### Calculated band gap and mean nearest-neighbour distance of sheets that contain molybdenum

For 8 sheets that contain molybdenum, we calculated band gap and mean nearest-neighbour distance with LDA in SIESTA 5.4.2. The results are in the table.

\begin{tabular}{lrrr}
\hline
crystal & form & band gap (eV) & mean nearest-neighbour distance (Å) \\
\hline
ReMoTe4 & single layer & 0.000 & 2.69 \\
TaMoSe4 & single layer & 0.000 & 2.55 \\
MoTeS & single layer & 1.094 & 2.51 \\
MoSeS & parallel, S over Se & 1.103 & 2.43 \\
W2MoSe3S3 & single layer & 1.817 & 2.43 \\
MoS2 & turned 180°, S over S & 1.576 & 2.39 \\
VMoS4 & single layer & 0.000 & 2.34 \\
MoSeO6 & single layer & 0.000 & 1.75 \\
\hline
\end{tabular}

There is no clear trend between band gap and mean nearest-neighbour distance among these crystals. Of the crystals, 5 contain sulfur. Their mean band gap is 1.118 eV, against 0.000 eV for the others.